Using the unnamed code at the PBEsol level, we calculated the density, bulk modulus and formation energy of 10 crystals that contain aluminium. The values are listed below. Note the mean atomic mass column: it comes straight from the formula rather than from the calculations.

| crystal | structure | density (g/cm³) | bulk modulus (GPa) | formation energy (eV/atom) | mean atomic mass (u) |
|---|---|---|---|---|---|
| Sc4AlInN6 | Cmmm | 5.103 | 209.2 | -1.48 | 33.81 |
| Al5Co2NiIr2 | P2/m | 9.422 | 208.8 | -0.74 | 69.59 |
| AlCuPt2 | I4/mmm | 14.650 | 221.1 | -0.71 | 120.17 |
| AlP | NiAs type | 3.029 | 110.6 | -0.41 | 28.98 |
| Al2AsP | P-3m1 | 3.925 | 100.0 | -0.33 | 39.96 |
| TiNbAl12W2 | Pmmm | 5.697 | 137.9 | -0.28 | 52.01 |
| AlAs | NiAs type | 4.702 | 90.1 | -0.27 | 50.95 |
| AlInSbAs | P3m1 | 4.915 | 54.2 | -0.17 | 84.62 |
| AlIn6Sb7 | R3 | 5.503 | 43.5 | -0.08 | 112.02 |
| Al2SbAs | P4/mmm | 5.029 | 75.4 | -0.04 | 62.66 |

- As the formation energy becomes higher, the bulk modulus mostly becomes lower, with some exceptions.
- Compare AlCuPt2 with Sc4AlInN6: AlCuPt2 has the higher formation energy (-0.71 eV/atom against -1.48 eV/atom) but the higher bulk modulus (221.1 GPa against 209.2 GPa).
- Of the crystals in the table, 3 contain antimony. Their mean bulk modulus is 57.7 GPa, whereas that of the rest is 154.0 GPa.